Table of bulk modulus, Young's modulus and minimum optical phonon frequency for crystals of space group Pm

For 12 crystals of space group Pm, the table gives bulk modulus, Young's modulus and minimum optical phonon frequency as calculated with PET-OMat-S in UPET 0.3.1.

| crystal | bulk modulus (GPa) | Young's modulus (GPa) | min. optical phonon at Γ (cm⁻¹) |
|---|---|---|---|
| MnFe3B4 | 238 | 369 | 207 |
| ZrNb3Si4 | 173 | 256 | 154 |
| Al2Ga2PN3 | 134 | 205 | 131 |
| TiTaSiGe | 159 | 194 | 100 |
| Hf3Nb2Mo3N8 | 267 | 371 | 87 |
| NiPtIr2Ge4 | 153 | 176 | 71 |
| Pd3PtSi3Ge | 143 | 146 | 68 |
| Ni5Ir3Si6Ge2 | 168 | 181 | 68 |
| Ti4Pt3RuSi8 | 134 | 116 | 60 |
| Pd4Ir2SiGe2 | 160 | 115 | 54 |
| Cu2Ag3PdSn2 | 93 | 71 | 53 |
| BaCa7Zn4S12 | 49 | 63 | 41 |

The minimum optical phonon frequency ranges from 41 cm⁻¹ for BaCa7Zn4S12 to 207 cm⁻¹ for MnFe3B4. Crystals with a higher minimum optical phonon frequency mostly have a higher Young's modulus as well. Compare ZrNb3Si4 with Hf3Nb2Mo3N8: minimum optical phonon frequency 154 cm⁻¹ against 87 cm⁻¹, Young's modulus 256 GPa against 371 GPa. The minimum optical phonon frequency of ZrNb3Si4 is higher, and still its Young's modulus is lower. The mean minimum optical phonon frequency is 58 cm⁻¹ among the 3 crystals that contain palladium and 102 cm⁻¹ among the rest.